For 13 crystals of two elements, we calculated the transverse speed of sound, shear modulus, longitudinal speed of sound and mean nearest-neighbour distance with r2SCAN as implemented in the unnamed plane-wave code.

| crystal | structure | transverse speed of sound (km/s) | shear modulus (GPa) | longitudinal speed of sound (km/s) | mean nearest-neighbour distance (Å) |
|---|---|---|---|---|---|
| TiO2 | I4_1/amd | 4.0 | 62 | 8.53 | 1.9328 |
| Ta2Re3 | R-3m | 2.9 | 157 | 5.20 | 2.7298 |
| Al2Ru | Pnma | 3.9 | 95 | 7.00 | 2.5598 |
| LaAl | CsCl type | 2.5 | 32 | 4.34 | 3.3010 |
| Lu5Sn3 | P6_3/mcm | 2.3 | 52 | 3.82 | 3.0273 |
| La2O3 | P-4m2 | 2.6 | 38 | 5.02 | 2.4154 |
| Si7Pb | Pm | 3.7 | 52 | 6.32 | 2.3848 |
| SiSn7 | P3m1 | 2.2 | 27 | 3.91 | 2.7459 |
| NbP | I4_1md | 4.2 | 115 | 7.36 | 2.5398 |
| IrSn2 | fluorite | 1.8 | 37 | 4.01 | 2.7576 |
| BiSb7 | R3m | 1.8 | 21 | 3.00 | 2.9270 |
| IrO2 | I4_1/amd | 2.8 | 82 | 5.60 | 1.9771 |
| MoC | NiAs type | 5.1 | 223 | 8.71 | 2.2027 |

Of all crystals listed, LaAl has the largest mean nearest-neighbour distance (3.3010 Å), while TiO2 has the smallest mean nearest-neighbour distance (1.9328 Å). The longitudinal speed of sound mostly decreases as the mean nearest-neighbour distance increases, so a larger mean nearest-neighbour distance usually means a lower longitudinal speed of sound. The tendency does not hold for NbP and IrO2. Although NbP has a larger mean nearest-neighbour distance, 2.5398 Å compared with 1.9771 Å, its longitudinal speed of sound of 7.36 km/s is higher than the 5.60 km/s of IrO2.